Below are the density and volume per atom for 9 crystals that contain bismuth. All values come from PBE calculations that I ran in the unnamed plane-wave code.

| crystal | structure | density (g/cm³) | volume per atom (Å³) |
|---|---|---|---|
| Na6Bi | P-3m1 | 2.4 | 34.9 |
| Ca2Ru2Bi3 | P6/mmm | 4.3 | 49.6 |
| Na2Bi | CdI2 type | 4.8 | 29.1 |
| BiS2 | rutile | 5.4 | 28.0 |
| BiSe4 | Fd-3m | 6.1 | 28.5 |
| Sn2Bi2Te | P6mm | 7.5 | 34.6 |
| BiO | P6mm | 8.0 | 23.3 |
| CoBi | rock salt | 11.3 | 19.7 |
| AuBi | C2/m | 12.1 | 27.9 |

The volume per atom ranges from 19.7 Å³ for CoBi to 49.6 Å³ for Ca2Ru2Bi3. The data show an inverse link between density and volume per atom, although some crystals may not follow it. I find that Sn2Bi2Te and BiS2 break the tendency. Sn2Bi2Te has the higher density (7.5 g/cm³ to 5.4 g/cm³), while its volume per atom, 34.6 Å³, is larger than that of BiS2, 28.0 Å³. Sn2Bi2Te takes up more volume per atom than BiS2, yet it is denser. Its atoms are heavier on average (156.60 u against 91.03 u), and that explains it.

Measured volumes are usually slightly smaller than those from PBE, so measured densities are usually slightly higher.